Calculated values of maximum atomic spin moment and gap between filled and empty levels are reported here for 12 point defects in crystals that contain oxygen. They were obtained with VASP 6.6.1 at the HSE03 level. All calculations used structures that had been relaxed beforehand with PBEsol.

| crystal | crystal structure | defect | max. spin moment of an atom (μB) | gap between filled and empty levels (eV) |
|---|---|---|---|---|
| ZnGa2O4 | spinel | Mn-doped, cell of 28 atoms | 4.5 | 2.61 |
| MnCuO2 | P-1 | Ag-doped, cell of 32 atoms | 3.7 | 1.78 |
| Ca6PtO8 | Fm-3m | Li interstitial, cell of 31 atoms | 0.6 | 1.65 |
| HfO2 | P4_2/nmc | Nb-doped, −2% biaxial strain in the (001) plane, cell of 24 atoms | 0.8 | 1.25 |
| ZrHfO4 | I4_1md | Hf vacancy, cell of 23 atoms | 0.6 | 1.21 |
| YNbO4 | P2/c | Y vacancy, cell of 23 atoms | 0.5 | 0.99 |
| CaSO4 | Cmcm | 25% Y | 0.7 | 0.33 |
| TaNbO5 | Pm | Ta vacancy, cell of 27 atoms | 0.9 | 0.18 |
| LaTaO4 | C2/c | Li interstitial, cell of 25 atoms | 0.4 | 0.17 |
| AlGaIn2O6 | P-6m2 | In vacancy, cell of 29 atoms | 0.4 | 0.06 |
| AlGaCu2O4 | P-3m1 | Ga vacancy, cell of 31 atoms | 0.2 | 0.00 |
| CO2 | P4_12_12 | 25% B | 0.2 | 0.00 |

There is a broad tendency for the gap between filled and empty levels to increase with the maximum atomic spin moment: entries with a larger maximum atomic spin moment mostly show a larger gap between filled and empty levels. The Ta vacancy in TaNbO5 and the Li interstitial in Ca6PtO8 depart from this trend: the Ta vacancy in TaNbO5 has the larger maximum atomic spin moment (0.9 μB against 0.6 μB), yet its gap between filled and empty levels is smaller (0.18 eV against 1.65 eV).